The table below lists the band gap, volume per atom and density of 11 crystals that contain sulfur, as calculated with BLYP in SIESTA.

```
crystal       structure  band gap (eV)  volume per atom (Å³)  density (g/cm³)
Zr4SeS7             R3m          0.442                  25.6              3.6
CaMgCdS3          P-62m          1.544                  24.5              3.1
K2VCS             P-6m2          0.000                  24.3              2.4
Ca2Mg2CdCuS6       P31m          0.000                  23.4              2.9
Zn4S3O            P-43m          1.085                  19.1              4.1
VAu2CS            P-6m2          0.000                  18.2              8.9
ZrSiS            P4/nmm          0.000                  18.2              4.6
ZnS              P3_121          0.000                  17.7              4.6
HfSiS            P4/nmm          0.000                  17.7              7.5
Zn2SO             P-4m2          0.625                  16.7              4.4
W2SO9              Cmmm          0.000                  14.1              5.4
```

A tendency can be seen in the table: where the volume per atom is larger, the density is usually lower. The trend does not hold for VAu2CS and Zn2SO: although VAu2CS has the larger volume per atom of the two (18.2 Å³ against 16.7 Å³), its density of 8.9 g/cm³ is higher than the 4.4 g/cm³ of Zn2SO. That VAu2CS is denser than Zn2SO follows from the mean atomic masses, 97.79 u and 44.70 u. The heavier atoms of VAu2CS outweigh the effect of its larger volume per atom. At one end of the range lies Zr4SeS7, whose volume per atom of 25.6 Å³ is the largest in the table. At the other end lies W2SO9, with 14.1 Å³.

With BLYP, the calculated band gaps are usually smaller than the measured ones. The volumes from BLYP are, as a rule, slightly larger than the measured values, which makes the densities slightly too low.